Table: surface energy and mean nearest-neighbour distance of films with (100) faces

Calculated surface energy and mean nearest-neighbour distance for 7 films with (100) faces are tabulated here. Method: PET-MAD-S 1.6, program: UPET 0.3.1.

```
crystal,crystal structure,film,surface energy (J/m²),mean nearest-neighbour distance (Å)
CuAu3Sn4(100),C2/m,10.8 Å,0.887,2.6646
AlGa4P5(100),Imm2,5.8 Å,0.965,2.3312
Zn4CdTe4S(100),Imm2,6.5 Å,0.383,2.5011
AlB2PN2(100),Imm2,6.4 Å,2.251,1.5385
GaAlN2(100),Pmn2_1,9.4 Å,2.199,1.8556
SnSb(100),P4/mmm,18.6 Å,0.281,2.9141
ZnCl2(100),Pna2_1,12.8 Å,0.337,2.2186
```

As a rule, though not without exceptions, a crystal with a higher surface energy has a smaller mean nearest-neighbour distance. CuAu3Sn4(100) and ZnCl2(100) run against this: CuAu3Sn4(100) has the higher surface energy (0.887 J/m² against 0.337 J/m²), yet its mean nearest-neighbour distance is larger, 2.6646 Å against 2.2186 Å. Mean surface energy: 1.805 J/m² for the 3 crystals that contain aluminium, 0.472 J/m² for the rest.